Below you will find 9 films that contain scandium, each with its band gap, electron affinity and ionisation energy. These numbers were calculated, not measured: the method is r2SCAN+rVV10, and the program is VASP 6.6.1. Keep in mind that the structures were first relaxed with PBEsol, and only then were the values calculated with another method.

| crystal | crystal structure | film | band gap (eV) | electron affinity (eV) | ionisation energy (eV) |
|---|---|---|---|---|---|
| ScPO4(110) | I4_1/amd | 9.3 Å | 4.8 | 3.42 | 8.24 |
| ScTaO4(010) | P2/c | 11.4 Å | 4.5 | 2.88 | 7.35 |
| BaLaScHfO6(001) | – | 9 Å, Sc at the surface | 4.1 | 2.00 | 6.10 |
| ScAlN2(11-20) | P3m1 | 10.0 Å | 2.6 | 1.90 | 4.47 |
| ScGaO3(10-10) | P6_3/mmc | 5.7 Å | 1.8 | 4.17 | 6.01 |
| Sc4InN5(001) | I4/m | 6.8 Å | 1.6 | 2.54 | 4.11 |
| Sc2S3(010) | C2/m | 16.4 Å | 1.4 | 4.28 | 5.70 |
| Sc2CS(11-20) | P3m1 | 5.6 Å | 1.3 | 2.34 | 3.61 |
| Sc2Al3N5(001) | – | 10 Å, Sc at the surface | 0.8 | 1.80 | 2.62 |

The band gap runs from 0.8 eV for Sc2Al3N5(001) up to 4.8 eV for ScPO4(110). As a general tendency, the ionisation energy is higher where the band gap is larger.

The trend is not followed by ScAlN2(11-20) and ScGaO3(10-10). The band gap of ScAlN2(11-20) is larger (2.6 eV, against 1.8 eV for ScGaO3(10-10)), while the ionisation energy of ScAlN2(11-20), at 4.47 eV, is lower than the 6.01 eV of ScGaO3(10-10). If you take only the 4 crystals that contain oxygen, their band gap averages 3.8 eV, compared with 1.5 eV for the rest.